Calculations with vdW-DF-cx in SIESTA 5.4.2 gave the change in volume per atom and distance to the site's neighbours shown here for 9 point defects in crystals that contain sulfur.

```json
[
  {"crystal": "Li3NbS4", "crystal structure": "P-43m", "defect": "16.7% Ga", "change in volume (%)": 5.601, "mean distance to neighbours (Å)": 2.692},
  {"crystal": "TaS2", "crystal structure": "CdI2 type", "defect": "11.1% Bi", "change in volume (%)": 5.053, "mean distance to neighbours (Å)": 2.683},
  {"crystal": "CrMoS4", "crystal structure": "P-6m2", "defect": "25% As", "change in volume (%)": 3.488, "mean distance to neighbours (Å)": 2.572},
  {"crystal": "TaMoS4", "crystal structure": "P-6m2", "defect": "Nb-doped, cell of 24 atoms", "change in volume (%)": 1.259, "mean distance to neighbours (Å)": 2.460},
  {"crystal": "SnSeS", "crystal structure": "P3m1", "defect": "25% Sb", "change in volume (%)": 0.536, "mean distance to neighbours (Å)": 2.795},
  {"crystal": "Zn3HgS4", "crystal structure": "P3m1", "defect": "5.56% Au", "change in volume (%)": 0.312, "mean distance to neighbours (Å)": 2.480},
  {"crystal": "TaMoSe2S2", "crystal structure": "P3m1", "defect": "25% Cl, −1.5% biaxial strain in the (0001) plane", "change in volume (%)": 0.311, "mean distance to neighbours (Å)": 2.553},
  {"crystal": "W4Te3S5", "crystal structure": "P3m1", "defect": "11.1% Sb", "change in volume (%)": -0.532, "mean distance to neighbours (Å)": 2.807},
  {"crystal": "HfSeS", "crystal structure": "P3m1", "defect": "25% Ga, +1% biaxial strain in the (0001) plane", "change in volume (%)": -1.342, "mean distance to neighbours (Å)": 2.601}
]
```

Across the table, the distance to the site's neighbours ranges from 2.460 Å for Nb-doped TaMoS4 to 2.807 Å for W4Te3S5 with 11.1% Sb. The data give no consistent trend of change in volume per atom with distance to the site's neighbours. Mean distance to the site's neighbours: 2.528 Å for the 3 crystals that contain molybdenum, 2.676 Å for the rest.